# Table of density of states near the Fermi level and work function for films that contain carbon

We calculate the density of states near the Fermi level and work function of 16 films that contain carbon with r2SCAN+SOC, using the unnamed plane-wave code, and collect the results in the table below. A relaxation with r2SCAN provides the crystal structures for these calculations.

```
crystal           crystal structure    film  DOS within 0.2 eV of the Fermi level (states/eV per atom)  work function (eV)
Hf2TiC3(110)                 I4/mmm  11.3 Å                                                      0.135                 4.2
NbWSi2C4(11-20)                P3m1   4.7 Å                                                      0.201                 4.3
HfTaNbC3(010)                  Imm2   9.0 Å                                                      0.223                 3.4
ZrTa2C3(10-10)                P-3m1  11.0 Å                                                      0.261                 4.5
TaC(110)                zinc blende   5.1 Å                                                      0.302                 4.0
Hf3CN2(001)                    Immm  19.3 Å                                                      0.310                 2.7
LaBC(100)                      I4mm   6.0 Å                                                      0.333                 3.4
Zr3NbC2N2(11-20)               R-3m   8.1 Å                                                      0.366                 2.9
NbWCN(11-20)                   P3m1   8.7 Å                                                      0.466                 4.4
TaNbC2(11-20)                  R-3m   4.7 Å                                                      0.493                 4.1
V3Al2WC2(11-20)                P3m1   7.3 Å                                                      0.536                 3.9
Ta2AlC(11-20)              P6_3/mmc   7.7 Å                                                      0.563                 3.8
Nb2SbC(11-20)              P6_3/mmc   8.3 Å                                                      0.577                 4.2
Mo2C(10-10)                   P-31m  18.0 Å                                                      0.697                 4.4
Ti2GaC(11-20)              P6_3/mmc   7.6 Å                                                      0.726                 3.1
PaC2(001)                    I4/mmm   6.1 Å                                                      1.307                 4.0
```

In this table, density of states near the Fermi level and work function show no clear relation.